For 12 crystals that contain hafnium, the table gives the mean nearest-neighbour distance, formation energy and density as calculated with PBE in Quantum ESPRESSO.

```
crystal,mean nearest-neighbour distance (Å),formation energy (eV/atom),density (g/cm³)
Zr3HfO8 (P-42m),2.08,-3.42,6.99
ZrHf2TiO8 (I-42m),1.98,-3.34,7.73
Hf8O13 (R-3),2.09,-3.08,9.01
HfVO4 (P2_1),1.92,-2.86,7.11
Sr2HfSnO6 (Fm-3m),2.23,-2.77,6.72
HfTiN2 (P4/nmm),2.12,-1.71,9.77
Hf3CN2 (Cmcm),2.27,-1.54,13.26
ZrHfTaN3 (P2_1/m),2.23,-1.47,11.86
Zr4HfS10 (R-3m),2.70,-1.28,4.69
Hf4AlC3 (P6_3/mmc),2.36,-0.88,10.95
HfNbC2 (Imma),2.27,-0.81,10.34
ZrHfRe2Si2 (Pm),2.59,-0.77,12.06
```

- As a rule, where the mean nearest-neighbour distance is larger, the formation energy is higher too.
- The tendency does not hold for Zr3HfO8 and HfVO4. With 2.08 Å against 1.92 Å, Zr3HfO8 has the larger mean nearest-neighbour distance, yet its formation energy (-3.42 eV/atom) is lower than that of HfVO4 (-2.86 eV/atom).
- Hf8O13 and HfTiN2 show that a similar mean nearest-neighbour distance (2.09 Å and 2.12 Å) can go with clearly different formation energies (-3.08 eV/atom and -1.71 eV/atom).